## A table of crystals of four elements with their bulk modulus, maximum zone-centre phonon frequency without LO shift and mean nearest-neighbour distance

We start from a table of 7 crystals of four elements. The columns give the bulk modulus, maximum zone-centre phonon frequency without LO shift and mean nearest-neighbour distance, which were obtained from PET-MAD-S 1.6 calculations run in UPET.

```
crystal,structure,bulk modulus (GPa),"max. phonon at Γ, no LO shift (cm⁻¹)",mean nearest-neighbour distance (Å)
YSc2GaN4,R3m,188.79,672.26,2.24
GaCd2CuS4,I-42m,67.81,327.31,2.37
Na4Au2SbAs,Amm2,25.97,211.38,2.83
AlIn2SbAs2,P3m1,54.24,321.74,2.58
Sn2Te2SeS,Pm,22.13,271.71,2.76
Rb2LiRhF6,P-3m1,29.73,564.16,2.18
Ta2VCN2,P3m1,282.13,719.39,2.17
```

In most rows, the bulk modulus is higher when the maximum zone-centre phonon frequency without LO shift is higher. This is a tendency rather than a strict rule. Compare Sn2Te2SeS and Na4Au2SbAs. Sn2Te2SeS has the higher maximum zone-centre phonon frequency without LO shift, 271.71 cm⁻¹ against 211.38 cm⁻¹. But its bulk modulus, 22.13 GPa, is lower than the 25.97 GPa of Na4Au2SbAs. Of all the crystals listed, Ta2VCN2 has the highest bulk modulus, 282.13 GPa, while Sn2Te2SeS has the lowest, 22.13 GPa.